### Minimum optical phonon frequency and formation energy in a set of crystals of space group I4/mmm

All 11 crystals of space group I4/mmm in the table were run with SevenNet-0 in SevenNet, and the columns give minimum optical phonon frequency and formation energy.

\begin{tabular}{lrr}
\hline
crystal & min. optical phonon at Γ (cm⁻¹) & formation energy (eV/atom) \\
\hline
LaC2 & 184.6 & -0.257 \\
CrBe12 & 182.0 & -0.076 \\
Co2NiPt & 121.6 & -0.056 \\
Fe4CoNi3 & 89.7 & -0.053 \\
Hf2TaC3 & 79.1 & -0.912 \\
Ta2NbC3 & 69.3 & -0.607 \\
Sc2TeO2 & 44.0 & -2.787 \\
Na5In3O4 & -90.2 & -0.993 \\
ZrW2N3 & -122.5 & -0.461 \\
Hf2GeO6 & -196.9 & -2.663 \\
Sr2TiN2Cl2 & -384.6 & -1.739 \\
\hline
\end{tabular}

There is a tendency for formation energy and minimum optical phonon frequency to rise together: where the formation energy is higher, the minimum optical phonon frequency is usually higher too. Not every crystal follows the trend. For Fe4CoNi3 the formation energy is -0.053 eV/atom, higher than the -0.257 eV/atom of LaC2, and still its minimum optical phonon frequency (89.7 cm⁻¹) is lower than that of LaC2 (184.6 cm⁻¹). ZrW2N3 and Hf2TaC3 break the pattern as well. The formation energy of ZrW2N3 is higher, at -0.461 eV/atom compared with -0.912 eV/atom, but its minimum optical phonon frequency (-122.5 cm⁻¹) is lower than that of Hf2TaC3 (79.1 cm⁻¹). For Sr2TiN2Cl2 the minimum optical phonon frequency is -384.6 cm⁻¹, the lowest in the set, whereas LaC2 reaches 184.6 cm⁻¹, the highest. If you take the 3 crystals that contain carbon, their minimum optical phonon frequency averages 111.0 cm⁻¹, while the rest come to -44.6 cm⁻¹. In the table above, any negative phonon frequency should be read as an imaginary one. That tells you the structure is not stable as it stands.